### Refractive index and minimum optical phonon frequency of crystals that contain chlorine

Calculated refractive index and minimum optical phonon frequency are tabulated for 12 crystals that contain chlorine. Calculations were done with PBE in Quantum ESPRESSO 7.5.

| crystal | structure | long-wavelength refractive index | min. optical phonon at Γ (cm⁻¹) |
|---|---|---|---|
| CsRbClF | P4mm | 1.48 | 29 |
| LiCl | wurtzite | 1.56 | 75 |
| Na4BrCl3 | I4/mmm | 1.60 | 71 |
| Cs2NaLaCl6 | Fm-3m | 1.63 | −34 |
| Cs2ZrCl6 | Fm-3m | 1.66 | 30 |
| SrClF | P4/nmm | 1.69 | 99 |
| MgCl2 | rutile | 1.73 | 28 |
| NaAgCl2 | R-3m | 1.83 | 70 |
| BaBrCl | P4/nmm | 1.84 | 39 |
| SrHCl | P4/nmm | 1.87 | 96 |
| PbClF | P6_3/mmc | 2.13 | 24 |
| PbBrCl | P4/nmm | 2.24 | 14 |

PbBrCl has the highest refractive index in the table, at 2.24. CsRbClF has the lowest, at 1.48. In this table, the minimum optical phonon frequency does not follow the refractive index in any clear way. The refractive index of Cs2NaLaCl6 (1.63) is close to that of Cs2ZrCl6 (1.66). Their minimum optical phonon frequency, however, is −34 cm⁻¹ and 30 cm⁻¹ respectively. The mean refractive index is 1.59 for the 3 crystals that contain caesium and 1.83 for all others. Any frequency given as negative is imaginary. The presence of such a mode indicates that the structure is unstable in this form.